Computed shear modulus and lattice parameter a of crystals with the antifluorite structure

The table below lists the shear modulus and lattice parameter a of 9 crystals with the antifluorite structure. All values were calculated with PBEsol in VASP.

\begin{tabular}{lrr}
\hline
crystal & shear modulus (GPa) & a (Å) \\
\hline
Ir2P & 104.5 & 5.54 \\
Al2Pt & 41.8 & 5.90 \\
Hf2Co & 23.2 & 6.09 \\
Al2Cu & 58.9 & 5.73 \\
Mg2Pt & 27.0 & 6.22 \\
Ga2Pd & 18.6 & 5.90 \\
Ag2S & 9.8 & 6.09 \\
Cd2Pt & 15.7 & 6.34 \\
Ag2Sn & 2.9 & 6.41 \\
\hline
\end{tabular}

Of the crystals listed, Ir2P has the highest shear modulus, at 104.5 GPa, and Ag2Sn has the lowest shear modulus, at 2.9 GPa. Broadly, the lattice parameter a moves against the shear modulus: a higher shear modulus mostly goes with a smaller lattice parameter a. One exception is Mg2Pt. Its shear modulus is higher than that of Ga2Pd (27.0 GPa against 18.6 GPa), yet its lattice parameter a is larger (6.22 Å against 5.90 Å).